### Outward shift of the neighbours and maximum shift of a host atom for a set of point defects in crystals that contain potassium

For 16 point defects in crystals that contain potassium, the outward shift of the neighbours and maximum shift of a host atom were calculated with r2SCAN, using VASP 6.6.1, and are collected in the table below.

| crystal | crystal structure | defect | mean outward shift of neighbours (Å) | max. shift of a host atom (Å) |
|---|---|---|---|---|
| KGa2In2 | I4/mmm | K-on-In antisite, cell of 25 atoms | 0.25 | 0.305 |
| K4ICl3 | Pm-3m | K vacancy (next to 6 Cl), cell of 31 atoms | 0.20 | 0.201 |
| CsKHCl | P4mm | Cs vacancy, cell of 31 atoms | 0.20 | 0.262 |
| KH | rock salt | K vacancy, cell of 31 atoms | 0.19 | 0.186 |
| K2CaC2O6 | R-3m | K vacancy, cell of 32 atoms | 0.11 | 0.269 |
| KLi2PS4 | I-42m | S-on-P antisite, cell of 32 atoms | 0.09 | 0.095 |
| K2NaAlF6 | Fm-3m | K vacancy, cell of 39 atoms | 0.09 | 0.109 |
| K2PO3F | Pnma | K vacancy (7-fold site), cell of 27 atoms | 0.09 | 0.328 |
| KNiF3 | cubic perovskite | K vacancy, cell of 39 atoms | 0.07 | 0.065 |
| K3NbO8 | I-42m | K vacancy (12-fold site), cell of 23 atoms | 0.05 | 0.102 |
| KSrNbPO6 | F-43m | Sr vacancy, cell of 39 atoms | 0.02 | 0.135 |
| KCu4Se3 | P4/mmm | K vacancy, cell of 31 atoms | 0.01 | 0.030 |
| KInS2 | R-3m | In-on-K antisite, cell of 28 atoms | -0.01 | 0.032 |
| KCdSb | P4/nmm | K vacancy, cell of 23 atoms | -0.03 | 0.098 |
| KHg2 | Imma | K vacancy, cell of 23 atoms | -0.04 | 0.131 |
| KZnBi | P4/nmm | Zn-on-Bi antisite, cell of 24 atoms | -0.07 | 0.096 |

No crystal in the table has a maximum shift of a host atom above that of the K vacancy in K2PO3F, which is 0.328 Å, and none has one below that of the K vacancy in KCu4Se3, which is 0.030 Å. There is a general trend in the table. When the maximum shift of a host atom is larger, the outward shift of the neighbours is in most cases larger as well. An exception can be seen in the K vacancy in KHg2 and the K vacancy in KNiF3. With a maximum shift of a host atom of 0.131 Å against 0.065 Å, the K vacancy in KHg2 has the larger maximum shift of a host atom, and still its outward shift of the neighbours is smaller: -0.04 Å against 0.07 Å for the K vacancy in KNiF3. Compare the S-on-P antisite in KLi2PS4 and the Zn-on-Bi antisite in KZnBi. With a maximum shift of a host atom of 0.095 Å and 0.096 Å, they are almost alike in this respect, yet the outward shift of the neighbours is 0.09 Å for the S-on-P antisite in KLi2PS4 and -0.07 Å for the Zn-on-Bi antisite in KZnBi.